**Formation energy, volume per atom and maximum atomic spin moment for a set of crystals of space group I4/m that contain oxygen**

Calculations with PBE+U in VASP 6.6.1 were performed for 8 crystals of space group I4/m that contain oxygen, and the resulting formation energy, volume per atom and maximum atomic spin moment are collected in the table below. The mean atomic mass is determined by the formula alone and does not come from the calculations.

| crystal | formation energy (eV/atom) | volume per atom (Å³) | mean atomic mass (u) | max. spin moment of an atom (μB) |
|---|---|---|---|---|
| Ca2CoMoO6 | -2.50 | 11.8 | 33 | 2.7 |
| CsMn4O8 | -1.89 | 12.0 | 37 | 3.5 |
| BaMn4O8 | -2.13 | 11.6 | 37 | 3.7 |
| Sr2NiTeO6 | -2.32 | 12.8 | 46 | 1.8 |
| Sr2LaVO6 | -3.09 | 14.6 | 46 | 0.0 |
| Sr2NiOsO6 | -2.24 | 12.6 | 52 | 1.8 |
| SrEu2WO6 | -2.93 | 15.3 | 67 | 6.7 |
| Ba4MnO5 | -2.60 | 19.5 | 68 | 4.6 |

As a rule, the crystals with the larger volume per atom are those with the lower formation energy. Sr2NiOsO6 and Ca2CoMoO6 run against this tendency. Although Sr2NiOsO6 has the larger volume per atom (12.6 Å³, compared with 11.8 Å³ for Ca2CoMoO6), its formation energy of -2.24 eV/atom is higher than the -2.50 eV/atom of Ca2CoMoO6.

A similar volume per atom does not imply a similar formation energy: Ca2CoMoO6 and CsMn4O8, at 11.8 Å³ and 12.0 Å³, have a formation energy of -2.50 eV/atom and -1.89 eV/atom respectively. The mean formation energy is -2.21 eV/atom among the 3 crystals that contain manganese and -2.62 eV/atom among those that do not.